## Point defects in crystals that contain silver: distance to the site's neighbours and change in volume per atom

Below are the distance to the site's neighbours and change in volume per atom of 11 point defects in crystals that contain silver. All values come from calculations with PET-OMat-S in UPET.

```
crystal,crystal structure,defect,mean distance to neighbours (Å),change in volume (%)
AgIO3,P6_3,16.7% W,1.813,-0.35
YMgAg,P-62m,"Ga-doped, cell of 27 atoms",3.018,-0.53
MgAg3,I4/mmm,"Li-doped, cell of 32 atoms",2.915,-0.50
Ca2In8Ag,P4/mmm,"Ge-doped, cell of 44 atoms",3.319,-0.65
NaLi2AgS2,P-4m2,"Zn-doped, cell of 24 atoms",2.677,0.88
RbIn6Ag4,P-6m2,12.5% Hg,3.080,1.71
AlAg,Pm,"12.5% Zn, +1.5% biaxial strain in the (001) plane",2.877,-0.19
CuAgS,Pnma,25% Cd,2.572,10.49
Cu4AgRh3,P3m1,25% Mn,2.601,-1.32
AgAu,R-3m,12.5% Zn,2.908,-1.04
ScAgO2,P6_3/mmc,25% Mg,1.968,-0.29
```

The distance to the site's neighbours ranges from 1.813 Å for AgIO3 with 16.7% W to 3.319 Å for Ge-doped Ca2In8Ag. Across this set, the change in volume per atom does not follow the distance to the site's neighbours in any clear way. CuAgS with 25% Cd and Cu4AgRh3 with 25% Mn have nearly the same distance to the site's neighbours (2.572 Å and 2.601 Å) but clearly different changes in volume per atom: 10.49 % and -1.32 %.